### Crystals that contain silver: minimum direct gaps

This table gives minimum direct gaps for 11 crystals that contain silver. Calculations done in VASP at the PBE level. Before these runs, all structures were relaxed with PBEsol. Not computed: mean atomic mass. It is fixed by the formula.

```
crystal,structure,mean atomic mass (u),minimum direct gap (eV)
LiAgP2S6,C2,37,1.518
Ag5PS4Cl2,Amm2,64,1.706
Ag2GePbSe4,I-4,101,1.014
LiAg2Br3,Cmmm,77,2.726
AgNbO3,R-3,50,2.348
LuV4AgO12,P-1,38,1.483
ZnAg2O4,I4_1/amd,49,0.722
NaNb2AgO6,R3,41,2.049
YAgTe2,P-42_1m,113,0.893
InAg7O4,P2/m,78,0.911
CsKInAgCl6,P4_2/mmc,61,0.846
```

Checked mean atomic mass against minimum direct gap. No clear relation in this set. LiAg2Br3 and InAg7O4 barely differ in mean atomic mass (77 u, 78 u). In minimum direct gap they are well apart (2.726 eV, 0.911 eV).